**Computed gap between filled and empty levels and defect formation energy across point defects in crystals that contain tellurium**

Here we collect 15 point defects in crystals that contain tellurium and their gap between filled and empty levels and defect formation energy. Every value was calculated with PBE+D3(BJ), using Quantum ESPRESSO 7.5.

```
crystal,crystal structure,defect,gap between filled and empty levels (eV),defect formation energy (eV)
In4TeSeS2,P3m1,"Te vacancy, cell of 31 atoms",0.49,1.228
Sb4Te5S,P1,"S-on-Te antisite (site 4 of 5), cell of 30 atoms",0.31,-0.217
In4Te2SeS,P3m1,"Te vacancy (site 1 of 2), cell of 31 atoms",0.28,1.774
Bi2Sb2Te3Se3,R3m,"Sb-on-Bi antisite (next to 3 Se and 3 Te), cell of 30 atoms",0.24,0.256
BiSbTe3,Cm,"Bi-on-Sb antisite (site 3 of 3), cell of 30 atoms",0.10,-0.267
Ga3InTeSe3,P3m1,"Se vacancy (site 1 of 3), −2.4% biaxial strain in the (0001) plane, cell of 31 atoms",0.09,2.998
GaIn3Te2Se2,P3m1,"Se-on-Te antisite (next to 3 In), cell of 32 atoms",0.07,-0.523
BiSb3Te6,R3m,"Bi-on-Sb antisite (site 1 of 3), cell of 30 atoms",0.03,-0.252
BiSb3Te4Se2,Cm,"Se vacancy (next to 1 Bi and 5 Sb), cell of 29 atoms",0.02,1.990
BiSbTe2Se,R3m,"Sb-on-Se antisite (6-fold site), cell of 30 atoms",0.00,1.230
Bi2Sb2Te5S,C2/m,"Te vacancy (next to 4 Bi and 2 Sb), cell of 29 atoms",0.00,1.593
BiSb5Te6Se3,Cm,"Bi-on-Te antisite (site 3 of 6), cell of 30 atoms",0.00,0.420
BiSb3Te3Se3,R3m,"Sb-on-Se antisite (next to 3 Sb), cell of 30 atoms",0.00,0.904
Bi2Te3,R-3m,"Te vacancy (6-fold site), −2.25% biaxial strain in the (0001) plane, cell of 34 atoms",0.00,1.519
Bi2Sb2Te3S3,R3m,"Te-on-Sb antisite (site 1 of 2), cell of 30 atoms",0.00,1.076
```

Sorting by defect formation energy does not bring the gap between filled and empty levels into any recognisable order.